## Cobalt-doped crystals: maximum atomic spin moment and density of states near the Fermi level

We ran PBEsol calculations in Quantum ESPRESSO for 16 cobalt-doped crystals and report their maximum atomic spin moment and density of states near the Fermi level in the following table.

| crystal | crystal structure | defect | max. spin moment of an atom (μB) | DOS within 0.4 eV of the Fermi level (states/eV per atom) |
|---|---|---|---|---|
| CuAu3 | P4/mmm | Co-doped, cell of 32 atoms | 1.7 | 0.39 |
| MnCuAs | P4/nmm | Co-doped, cell of 24 atoms | 3.1 | 0.45 |
| TiCrN2 | P4/mmm | Co-doped, cell of 32 atoms | 2.1 | 0.45 |
| LiPd2Ge | Heusler | Co-doped, cell of 32 atoms | 1.1 | 0.47 |
| LiRh2As | Heusler | Co-doped, cell of 32 atoms | 0.8 | 0.49 |
| AlNi | CsCl type | Co-doped, cell of 32 atoms | 0.9 | 0.55 |
| Mn2AlB2 | Cmmm | Co-doped, cell of 25 atoms | 0.7 | 0.58 |
| Mo | bcc | Co-doped, cell of 32 atoms | 1.6 | 0.71 |
| Fe5Si3 | P6_3/mcm | Co-doped, cell of 32 atoms | 1.7 | 0.85 |
| ZrFe2 | cubic Laves | Co-doped, cell of 24 atoms | 1.8 | 0.94 |
| OsMo3 | Pm-3n | Co-doped, cell of 32 atoms | 0.5 | 0.99 |
| FeNi6Pt | P4/mmm | Co-doped, cell of 32 atoms | 2.9 | 1.14 |
| Fe2Ni | CdI2 type | Co-doped, cell of 27 atoms | 2.5 | 1.16 |
| MnNi3 | Cu3Au type | Co-doped, cell of 32 atoms | 3.0 | 1.18 |
| NiCu | P4/mmm | Co-doped, cell of 32 atoms | 1.8 | 1.36 |
| Ni | fcc | Co-doped, cell of 27 atoms | 1.9 | 1.43 |

No clear tendency links the density of states near the Fermi level to the maximum atomic spin moment in this table. Of all entries, Co-doped Ni has the highest density of states near the Fermi level (1.43 states/eV per atom), while Co-doped CuAu3 has the lowest (0.39 states/eV per atom).